### Calculated lattice parameter b, lattice parameter c and density for crystals of space group Pmmm that contain silicon

All values in the table come from r2SCAN+rVV10 calculations in the unnamed plane-wave code, and they cover the lattice parameter b, lattice parameter c and density of 6 crystals of space group Pmmm that contain silicon.

| crystal | b (Å) | c (Å) | density (g/cm³) |
|---|---|---|---|
| Co2NiRuSi8 | 5.547 | 7.57 | 5.30 |
| Co2PdRuSi8 | 5.855 | 7.48 | 5.55 |
| SiGe3O8 | 6.126 | 6.16 | 5.83 |
| ZrHfSi2O8 | 6.425 | 6.56 | 6.04 |
| Co2PtRuSi8 | 5.803 | 7.54 | 6.42 |
| Co2IrRuSi8 | 5.788 | 7.52 | 6.46 |

The largest lattice parameter c belongs to Co2NiRuSi8 (7.57 Å), while SiGe3O8 has the smallest (6.16 Å). Broadly speaking, a crystal with a larger lattice parameter c has a smaller lattice parameter b, but the pattern is not strict. Against this, ZrHfSi2O8 has a larger lattice parameter c than SiGe3O8 (6.56 Å against 6.16 Å), while its lattice parameter b is larger: 6.425 Å against 6.126 Å. The series Co2NiRuSi8 7.57 Å, Co2PdRuSi8 7.48 Å, Co2PtRuSi8 7.54 Å replaces one element by the next one down its group, and the lattice parameter c goes up at some steps and down at others.